Computed band gap, mean nearest-neighbour distance and lattice parameter c for a set of crystals of space group P4/nmm that contain fluorine

For each of 7 crystals of space group P4/nmm that contain fluorine, the table gives the band gap, mean nearest-neighbour distance and lattice parameter c as calculated with WC in SIESTA 5.4.2.

```
crystal	band gap (eV)	mean nearest-neighbour distance (Å)	c (Å)
BaCdPF	1.1	2.65	9.3073
SrCdPF	1.4	2.58	8.9069
BaIF	4.1	2.94	7.8864
SrAgOF	0.4	2.46	8.5596
BaClF	5.7	2.81	7.1359
BaBrF	5.1	2.87	7.3887
CaCdPF	1.3	2.52	8.5712
```

BaCdPF has the largest lattice parameter c in the table, 9.3073 Å. The smallest is that of BaClF, 7.1359 Å. Crystals with a larger lattice parameter c tend to have a smaller band gap. Counter to this, SrCdPF combines a larger lattice parameter c than SrAgOF (8.9069 Å against 8.5596 Å) with a larger band gap (1.4 eV against 0.4 eV). The 3 crystals that contain cadmium have a mean lattice parameter c of 8.9285 Å, the remaining ones 7.7427 Å.